In the following table, 16 films with (001) faces that contain copper are compared by their mean nearest-neighbour distance and surface energy. These values come from calculations with EAM in LAMMPS.

```
crystal	crystal structure	film	mean nearest-neighbour distance (Å)	surface energy (J/m²)
Al2Cu2Pt(001)	C2/m	17.8 Å	2.60	1.70
Al2CuAg2(001)	Immm	20.4 Å	2.74	1.25
AlCu3(001)	Pmmn	13.7 Å	2.51	1.35
NiCu4(001)	C2/m	10.9 Å	2.51	2.27
Co2Cu2Ag(001)	C2/m	4.3 Å	2.47	2.08
Al2Cu3(001)	C2/m	8.5 Å	2.51	1.56
NiCu5(001)	P2/m	18.7 Å	2.53	1.46
Ti2AlCu(001)	P2_1/m	7.5 Å	2.64	1.62
Al2Cu(001)	Immm	8.3 Å	2.61	1.11
Al4Cu(001)	Immm	14.0 Å	2.65	1.02
TiCu2(001)	Cmcm	10.9 Å	2.57	1.56
CoCu2(001)	I4/mmm	11.0 Å	2.52	1.47
Co2Ni2Cu(001)	Immm	18.6 Å	2.48	2.28
Co2NiCu2(001)	Immm	18.6 Å	2.49	2.28
CuAu2(001)	C2/c	9.1 Å	2.64	1.28
AlCu(001)	C2/m	21.6 Å	2.56	1.53
```

When the crystals are compared, those with a higher surface energy usually show a smaller mean nearest-neighbour distance, though there may be exceptions. An exception is Al2Cu2Pt(001): its surface energy is higher than that of AlCu3(001) (1.70 J/m² against 1.35 J/m²), yet its mean nearest-neighbour distance is larger (2.60 Å against 2.51 Å).